# Table of minimum direct gaps for crystals with the half-Heusler structure

The minimum direct gaps in this table rest on calculations with HSE06 in VASP 6.6.1 and cover 12 crystals with the half-Heusler structure. A separate method, r2SCAN, supplies the relaxed crystal structures used here. The formula of each crystal fixes its mean atomic mass, so this column is not a calculated result.

| crystal | mean atomic mass (u) | minimum direct gap (eV) |
|---|---|---|
| LiMgN | 15.08 | 3.7 |
| TaIrGe | 148.60 | 2.5 |
| ZrRhAs | 89.69 | 2.0 |
| HfCoBi | 148.80 | 2.0 |
| TaRuAs | 118.98 | 1.8 |
| TaGaPt | 148.58 | 1.6 |
| TaInPt | 163.62 | 1.5 |
| TaTlPt | 193.47 | 1.4 |
| HfGaAu | 148.39 | 1.3 |
| TaAlPt | 134.34 | 1.2 |
| NbInPt | 134.27 | 1.0 |
| ScPdAs | 75.43 | 1.0 |

In these crystals, the minimum direct gap does not follow the mean atomic mass in any clear way. The mean atomic mass hardly differs between TaIrGe and HfGaAu, at 148.60 u and 148.39 u, while the minimum direct gap differs clearly, at 2.5 eV and 1.3 eV.